All of the numbers in the following table come from calculations with revPBE+D3(BJ), run in VASP. They give the density and lattice parameter a of 18 crystals with the bcc structure.

| crystal | density (g/cm³) | a (Å) |
|---|---|---|
| Pt | 21.55 | 3.11 |
| W | 19.49 | 3.15 |
| Ta | 17.13 | 3.27 |
| Hf | 13.88 | 3.50 |
| Pd | 12.17 | 3.07 |
| Bi | 11.73 | 3.90 |
| Ag | 10.76 | 3.22 |
| Mo | 10.54 | 3.12 |
| Nb | 9.09 | 3.24 |
| Fe | 8.46 | 2.80 |
| Sb | 7.96 | 3.68 |
| Zn | 7.73 | 3.04 |
| Sn | 7.67 | 3.72 |
| In | 7.34 | 3.73 |
| Se | 6.89 | 3.36 |
| V | 6.76 | 2.93 |
| Al | 2.86 | 3.15 |
| K | 0.92 | 5.21 |

Sorting the table by lattice parameter a leaves the values of density in no recognisable order, so the two appear unrelated in this set. Of all the crystals listed, K has the largest lattice parameter a (5.21 Å) and Fe the smallest (2.80 Å).